**Table of density of states near the Fermi level, volume per atom, density and formation energy, crystals that contain molybdenum**

This table holds calculated density of states near the Fermi level, volume per atom, density and formation energy for 12 crystals that contain molybdenum. The calculations used PBE as implemented in SIESTA 5.4.2.

```
crystal     structure  DOS within 0.2 eV of the Fermi level (states/eV per atom)  volume per atom (Å³)  density (g/cm³)  formation energy (eV/atom)
MoSiO5           Amm2                                                      0.188                11.649            4.155                     −1.9109
ZrTi2MoSi4       Pmmm                                                      0.553                15.597            5.260                     −0.4204
TiMoC2          P-3m1                                                      0.503                10.766            6.472                     −0.2527
IrMoO5           Amm2                                                      0.293                13.281            6.576                     −1.3122
NbMoSiC          P3m1                                                      0.721                13.338            7.126                     −0.2121
Mo2GeSn          P3m1                                                      0.410                20.886            7.618                      0.4940
WMoSi3Ge           Cm                                                      0.113                14.200            8.511                     −0.2869
CoMo2        fluorite                                                      1.365                15.741            8.820                      0.6820
AgMo             Cmme                                                      0.608                16.907           10.009                      0.2558
Ta2V3Mo3         Pmm2                                                      1.052                15.599           10.679                     −0.0638
TaMo           P4/nmm                                                      0.608                16.952           13.562                     −0.1316
Re3Mo        P6_3/mmc                                                      1.073                15.208           17.868                      0.1273
```

Of all entries, CoMo2 shows the highest formation energy (0.6820 eV/atom) and MoSiO5 the lowest formation energy (−1.9109 eV/atom). Where the formation energy is higher, the volume per atom is usually larger too. Compare NbMoSiC and ZrTi2MoSi4: formation energy −0.2121 eV/atom against −0.4204 eV/atom, volume per atom 13.338 Å³ against 15.597 Å³. Despite the higher formation energy, NbMoSiC has the smaller volume per atom. The 4 crystals that contain silicon have a mean formation energy of −0.7076 eV/atom, the others one of −0.0251 eV/atom.